The table lists 6 crystals of space group P6_422 together with their bulk modulus, elastic constant C11 and lattice parameter c. All values were calculated with PET-OMat-S in UPET.

| crystal | bulk modulus (GPa) | C11 (GPa) | c (Å) |
|---|---|---|---|
| HfSi2 | 131 | 241.83 | 6.830 |
| WSi2 | 214 | 395.90 | 6.638 |
| NbSi2 | 171 | 321.30 | 6.618 |
| TaSi2 | 180 | 337.18 | 6.604 |
| CrSi2 | 198 | 388.32 | 6.357 |
| VSi2 | 172 | 345.94 | 6.356 |

On the whole, a higher elastic constant C11 goes with a higher bulk modulus in this table. A few crystals may not follow this. Not every pair fits. Compare VSi2 (elastic constant C11 345.94 GPa, bulk modulus 172 GPa) with TaSi2 (elastic constant C11 337.18 GPa, bulk modulus 180 GPa). The elastic constant C11 is higher for VSi2, and yet the bulk modulus is lower. The bulk modulus has no steady direction along VSi2 172 GPa, NbSi2 171 GPa, TaSi2 180 GPa, even though each step only replaces one element by the next one down its group.